# Calculated distance to the site's neighbours, change in volume per atom and gap between filled and empty levels of tungsten-doped crystals

Calculated values of the distance to the site's neighbours, change in volume per atom and gap between filled and empty levels are presented for 14 tungsten-doped crystals. The calculations were carried out with the unnamed code at the HSE06 level.

| crystal | crystal structure | defect | mean distance to neighbours (Å) | change in volume (%) | gap between filled and empty levels (eV) |
|---|---|---|---|---|---|
| MgMoO4 | C2/m | W-doped, cell of 24 atoms | 1.7702 | 0.25 | 5.440 |
| HfO2 | P4_2/nmc | W-doped, cell of 48 atoms | 2.0237 | -0.82 | 3.143 |
| LaVO4 | P2_1/c | W-doped, cell of 24 atoms | 1.7963 | 1.18 | 2.351 |
| HfSiO4 | I4_1/amd | W-doped, cell of 48 atoms | 1.8658 | 2.29 | 2.290 |
| ZrO2 | P2_1/c | W-doped, cell of 24 atoms | 2.1064 | -1.21 | 2.253 |
| ScV2AgO7 | C2 | W-doped, cell of 33 atoms | 1.7885 | 0.75 | 2.193 |
| SiN2 | Pa-3 | W-doped, cell of 48 atoms | 2.0333 | 2.91 | 1.724 |
| Cu2ZnSnS4 | I-42m | W-doped, cell of 40 atoms | 2.3101 | -0.78 | 0.959 |
| TiO2 | Pnma | W-doped, cell of 24 atoms | 2.0053 | 1.63 | 0.874 |
| SiC | P6_3mc | W-doped, cell of 32 atoms | 2.0215 | 2.55 | 0.782 |
| ZnS | P6_3mc | W-doped, cell of 32 atoms | 2.3453 | 0.48 | 0.763 |
| Sr2TiO4 | I4/mmm | W-doped, cell of 63 atoms | 1.9561 | 0.69 | 0.599 |
| CuInS2 | I-42d | W-doped, cell of 40 atoms | 2.3199 | -1.01 | 0.342 |
| GaCuSe2 | I-42d | W-doped, cell of 40 atoms | 2.4318 | 1.78 | 0.000 |

Values of the change in volume per atom range from -1.21 % for W-doped ZrO2 to 2.91 % for W-doped SiN2. The distance to the site's neighbours and the change in volume per atom do not appear to be related in any systematic way here.